**A table of density of states near the Fermi level, surface energy, mean nearest-neighbour distance and work function for films with (110) faces**

For 10 films with (110) faces, the density of states near the Fermi level, surface energy, mean nearest-neighbour distance and work function were calculated with PBEsol in the unnamed code, and the results are collected below.

```
crystal       crystal structure    film  DOS within 0.2 eV of the Fermi level (states/eV per atom)  surface energy (J/m²)  mean nearest-neighbour distance (Å)  work function (eV)
ZrAg5(110)               P4/mmm   6.2 Å                                                        0.5                   1.29                               2.8309                4.23
NbO(110)                  Pm-3m   7.9 Å                                                        0.7                   2.43                               2.0520                3.40
Ti(110)                     fcc  12.9 Å                                                        1.6                   2.08                               2.7850                3.39
BaSrCa8(110)               P4/m  18.6 Å                                                        1.4                   0.57                               3.8413                2.76
NiSi2(110)             fluorite  15.2 Å                                                        0.3                   1.32                               2.2983                4.70
PtS2(110)                  Pa-3  10.3 Å                                                        0.6                   0.40                               2.2943                5.49
RuOsB4(110)                Pmm2   4.9 Å                                                        0.4                   2.46                               1.8657                5.42
Ti2N(110)                rutile  10.4 Å                                                        0.8                   2.70                               2.0315                3.61
TiAlCu2(110)            Heusler   6.3 Å                                                        0.8                   2.01                               2.5490                4.58
YBi(110)              rock salt  11.0 Å                                                        0.3                   1.07                               3.0747                3.91
```

The highest surface energy belongs to Ti2N(110) (2.70 J/m²) and the lowest to PtS2(110) (0.40 J/m²). On the whole, the mean nearest-neighbour distance is smaller where the surface energy is higher, although the rule is not strict.

ZrAg5(110) and PtS2(110) provide a counterexample. The surface energy of ZrAg5(110) is higher (1.29 J/m² against 0.40 J/m²), but the mean nearest-neighbour distance of ZrAg5(110) is larger (2.8309 Å against 2.2943 Å). If we separate the 3 crystals that contain titanium from the rest, their mean surface energy is 2.26 J/m², compared with 1.36 J/m² for the rest.